**Table of shear modulus, elastic constant C13 and elastic constant C44 for crystals of space group R-3m**

This table gives calculated values of the shear modulus, elastic constant C13 and elastic constant C44 for 14 crystals of space group R-3m. All values come from rVV10 calculations run in the unnamed code.

```
crystal      shear modulus (GPa)  C13 (GPa)  C44 (GPa)
GeSn3I8                      7.0      11.26        5.6
GeI2                         8.8      10.72        5.8
Ga2TeSe2                     9.7      21.98        3.0
CdCl2                       11.0      14.19        7.2
Zr3TiTe8                    11.3      14.49        4.2
Sc2PbTe4                    17.1      19.44       13.9
Sc2SnTe4                    17.4      19.22       14.0
Ge4TeSe3                    17.5      14.49       11.8
MgGa2Se4                    17.6      14.90       11.2
Sc2GeTe4                    19.4      18.63       14.9
ZnCdC2N4                    21.6      76.71        9.9
GeBi2Te4                    21.7      23.92       27.0
Sb2TeSe2                    22.2      25.32       27.2
PbAs2Te2Se2                 23.9      27.23       26.9
```

In most cases, the crystals whose elastic constant C44 is higher are also those whose shear modulus is higher. One exception is Sc2SnTe4, whose elastic constant C44 of 14.0 GPa is higher than the 9.9 GPa of ZnCdC2N4, whilst its shear modulus, 17.4 GPa, is lower than 21.6 GPa. GeSn3I8 is another exception. Its elastic constant C44 of 5.6 GPa is higher than the value of 3.0 GPa for Ga2TeSe2, yet its shear modulus, 7.0 GPa, is lower than that of Ga2TeSe2 (9.7 GPa). The highest shear modulus in the table belongs to PbAs2Te2Se2 and the lowest shear modulus to GeSn3I8.